Films that contain potassium: mean nearest-neighbour distance, ionisation energy and band gap

The 8 films that contain potassium in the table are listed with their mean nearest-neighbour distance, ionisation energy and band gap. These were obtained from calculations with r2SCAN in VASP.

```
crystal           crystal structure    film  mean nearest-neighbour distance (Å)  ionisation energy (eV)  band gap (eV)
KClO3(11-20)                    R3m   5.7 Å                                1.736                   6.889            6.2
CsKF2(110)                   P4/mmm   5.7 Å                                2.698                   5.451            5.1
KBrO3(11-20)                    R3m  11.9 Å                                1.890                   6.809            4.4
KAgBr2(10-10)                 P-3m1   7.3 Å                                2.925                   5.668            2.9
K2Te(111)              antifluorite   9.5 Å                                3.528                   3.643            2.6
K2PtBr6(111)                  Fm-3m   5.8 Å                                2.688                   6.572            1.8
K2O(110)               antifluorite   4.5 Å                                2.571                   2.266            1.2
KSn2AsBr2(11-20)              P-6m2   8.3 Å                                2.929                   4.289            0.8
```

In the table, KClO3(11-20) has the largest band gap, at 6.2 eV, and KSn2AsBr2(11-20) has the smallest band gap, at 0.8 eV. The ionisation energy and the band gap tend to rise together. An exception: K2PtBr6(111), with a higher ionisation energy than CsKF2(110) (6.572 eV against 5.451 eV), has a band gap of 1.8 eV, which is smaller than the 5.1 eV of CsKF2(110).